**A look at distance to the site's neighbours and change in volume per atom in point defects in crystals that contain iron**

Each of the 14 point defects in crystals that contain iron in this table comes with its distance to the site's neighbours and change in volume per atom, as calculated with MACE-MPA-0 in MACE.

| crystal | crystal structure | defect | mean distance to neighbours (Å) | change in volume (%) |
|---|---|---|---|---|
| Fe2CoNiB4 | Pm | 25% Al | 2.48 | 18.582 |
| Fe3CoNi8 | Pmmm | 12.5% Au | 2.62 | 5.672 |
| LiFeP | P4/nmm | Mo-doped, cell of 24 atoms | 2.35 | 3.283 |
| FeCo2NiB2 | Cm | Ru-doped, cell of 36 atoms | 2.51 | 1.163 |
| V2MnFe | P4/mmm | 25% Cr | 2.49 | 1.082 |
| LaFe4P12 | Im-3 | As-doped, cell of 34 atoms | 2.36 | 0.838 |
| Mn3Fe3Ge2 | Amm2 | 8.33% Co | 2.55 | 0.601 |
| FeBO3 | R-3c | Zn-doped, cell of 40 atoms | 2.13 | 0.309 |
| FeB4 | Pnnm | Co-doped, cell of 40 atoms | 2.14 | 0.270 |
| Fe2Ni5 | Immm | 4% Co | 2.50 | 0.060 |
| HfFe2 | cubic Laves | Co-doped, cell of 24 atoms | 2.49 | -0.274 |
| Fe | R-3m | 11.1% Co, +4.5% biaxial strain in the (111) plane | 2.50 | -0.371 |
| NbAlFe2 | Heusler | Mo-doped, cell of 32 atoms | 2.54 | -0.456 |
| AlFeBi2O6 | R3 | Sn-doped, cell of 30 atoms | 2.15 | -0.729 |

No crystal in the table exceeds the change in volume per atom of Fe2CoNiB4 with 25% Al, at 18.582 %, and none falls below that of Sn-doped AlFeBi2O6, at -0.729 %. In this table, distance to the site's neighbours and change in volume per atom show no clear connection.